The mean nearest-neighbour distance and lattice parameter c below were calculated for 15 crystals of space group Pca2_1 with PET-OMat-S, using UPET. The mean atomic mass is derived from the formula alone.

| crystal | mean atomic mass (u) | mean nearest-neighbour distance (Å) | c (Å) |
|---|---|---|---|
| ZrSe2 | 83 | 2.668 | 6.5218 |
| TiS2 | 37 | 2.384 | 5.9110 |
| NiBiP | 100 | 2.405 | 6.2021 |
| ZrO2 | 41 | 2.081 | 5.1345 |
| HfS2 | 81 | 2.529 | 6.1603 |
| HfO2 | 70 | 2.070 | 5.0846 |
| HfSe2 | 112 | 2.655 | 6.5000 |
| IrSbTe | 147 | 2.677 | 6.4767 |
| Al2SbAs | 63 | 2.537 | 6.9139 |
| ZnSnN2 | 53 | 2.049 | 5.5596 |
| MgZnSe2 | 62 | 2.514 | 6.7477 |
| NiAsP | 55 | 2.296 | 5.6217 |
| MnPBr | 55 | 2.325 | 5.7779 |
| ZrS2 | 52 | 2.545 | 6.1956 |
| CoAsS | 55 | 2.292 | 5.5770 |

The mean nearest-neighbour distance is largest for IrSbTe, at 2.677 Å, and smallest for ZnSnN2, at 2.049 Å. Crystals with a larger lattice parameter c mostly have a larger mean nearest-neighbour distance as well. Against this tendency, the lattice parameter c of Al2SbAs exceeds that of IrSbTe (6.9139 Å against 6.4767 Å), while its mean nearest-neighbour distance is smaller: 2.537 Å against 2.677 Å. One element changes down a group, yet the mean nearest-neighbour distance rises at some steps and falls at others (TiS2 2.384 Å, ZrS2 2.545 Å, HfS2 2.529 Å).